Computed density, mean nearest-neighbour distance and refractive index for a set of crystals that contain germanium

This entry collects density, mean nearest-neighbour distance and refractive index for 10 crystals that contain germanium. The values come from r2SCAN+D3(BJ)-ATM calculations carried out in the unnamed plane-wave code.

| crystal | density (g/cm³) | mean nearest-neighbour distance (Å) | long-wavelength refractive index |
|---|---|---|---|
| GeO2 (P1) | 2.99 | 1.7378 | 1.510 |
| GeSnS4 (I4_1/a) | 3.64 | 2.2619 | 2.365 |
| MgGeO3 (Cmcm) | 5.33 | 1.9254 | 1.907 |
| GeO2 (I-42d) | 3.69 | 1.7440 | 1.628 |
| Sr2HfGeO6 (Fm-3m) | 7.08 | 2.0855 | 2.000 |
| HfGeO4 (F-43m) | 3.47 | 1.7637 | 1.488 |
| Si3GeO8 (P1) | 2.29 | 1.6238 | 1.435 |
| Ge3SnS8 (I-42m) | 3.52 | 2.2506 | 2.363 |
| CdGeO3 (R-3) | 6.88 | 1.9451 | 2.045 |
| TiGeO4 (I-4m2) | 4.68 | 1.8909 | 2.202 |

GeSnS4 has the highest refractive index in the table, at 2.365, while Si3GeO8 has the lowest, at 1.435. Where the refractive index is higher, the mean nearest-neighbour distance is usually larger too, although the relation is not strict. The tendency does not hold for TiGeO4 and Sr2HfGeO6. Although TiGeO4 has a higher refractive index (2.202, against 2.000 for Sr2HfGeO6), its mean nearest-neighbour distance of 1.8909 Å is smaller than the 2.0855 Å of Sr2HfGeO6.